# Density of states near the Fermi level and defect formation energy in a set of iron vacancies

This table gives calculated values of the density of states near the Fermi level and defect formation energy for 14 iron vacancies, with every calculation done in VASP at the PBEsol level.

```
crystal   crystal structure                                                                 defect  DOS within 0.4 eV of the Fermi level (states/eV per atom)  defect formation energy (eV)
MnFeNi                 P3m1                                           Fe vacancy, cell of 26 atoms                                                        1.5                          2.44
FeNi                 P4/mmm  Fe vacancy, −4.5% biaxial strain in the (001) plane, cell of 31 atoms                                                        1.0                          1.63
CaFe2As2             I4/mmm                                           Fe vacancy, cell of 24 atoms                                                        0.7                          0.37
YScFe4                F-43m                                           Fe vacancy, cell of 23 atoms                                                        1.0                          2.44
Fe3Ge            Cu3Au type                                           Fe vacancy, cell of 31 atoms                                                        0.8                          1.10
Fe                      bcc                                           Fe vacancy, cell of 31 atoms                                                        1.0                          2.49
Fe2O3                  R-3c                                           Fe vacancy, cell of 39 atoms                                                        0.7                         -1.73
FeNi2Pt                Cmmm                                           Fe vacancy, cell of 31 atoms                                                        1.0                          1.36
BaAl9Fe2             P6/mmm                                           Fe vacancy, cell of 23 atoms                                                        0.4                          1.57
TaFe2           cubic Laves                                           Fe vacancy, cell of 23 atoms                                                        1.2                          2.48
Fe3Ni                 Fm-3m                   Fe vacancy (next to 4 Fe and 4 Ni), cell of 31 atoms                                                        1.1                          1.61
Fe3Pt            Cu3Au type                                           Fe vacancy, cell of 31 atoms                                                        1.2                          1.70
Fe2Ni                  Immm                                           Fe vacancy, cell of 26 atoms                                                        1.0                          1.79
FePd                   R-3m                                           Fe vacancy, cell of 31 atoms                                                        1.0                          1.50
```

Crystals with a higher density of states near the Fermi level tend to have a higher defect formation energy as well, although this is a general tendency and not a strict rule. One exception can be seen when comparing the Fe vacancy in Fe3Pt with the Fe vacancy in Fe. Although the Fe vacancy in Fe3Pt has the higher density of states near the Fermi level (1.2 states/eV per atom against 1.0 states/eV per atom), its defect formation energy of 1.70 eV is lower than that of the Fe vacancy in Fe, which is 2.49 eV. At 2.49 eV, the defect formation energy of the Fe vacancy in Fe is the highest in the table, whereas the Fe vacancy in Fe2O3 has the lowest defect formation energy, with -1.73 eV. Here the defects are neutral, with energies calculated for the exchange of atoms with the pure elements.